**Mean nearest-neighbour distance and maximum atomic spin moment of crystals of three elements**

The table contains 12 crystals of three elements. For each crystal it shows the mean nearest-neighbour distance and maximum atomic spin moment, calculated with PBE+D3(BJ) in GPAW 26.7.0.

| crystal | structure | mean nearest-neighbour distance (Å) | max. spin moment of an atom (μB) |
|---|---|---|---|
| NbVO4 | P-6m2 | 2.0190 | 0.6 |
| TiRhCl6 | C2 | 2.3380 | 0.5 |
| TiVCl6 | P-31m | 2.3794 | 1.8 |
| CuHgCl4 | P-4m2 | 2.3956 | 0.5 |
| Li2ReCl6 | R-3 | 2.4022 | 2.2 |
| Zr3VS8 | P2/m | 2.4868 | 1.0 |
| VPt2Se6 | C2/m | 2.5158 | 1.4 |
| VSbSe4 | P2/m | 2.5396 | 0.8 |
| OsI2Br2 | Cmmm | 2.5503 | 0.5 |
| VGaTe4 | P-6m2 | 2.7534 | 0.7 |
| VInTe4 | P-6m2 | 2.8451 | 1.4 |
| VSbTe4 | P-6m2 | 2.8649 | 0.9 |

Compare CuHgCl4 and Li2ReCl6. Their mean nearest-neighbour distances are close, 2.3956 Å against 2.4022 Å. Their maximum atomic spin moments are not: 0.5 μB against 2.2 μB. The maximum atomic spin moment does not follow the mean nearest-neighbour distance in any clear way for these crystals.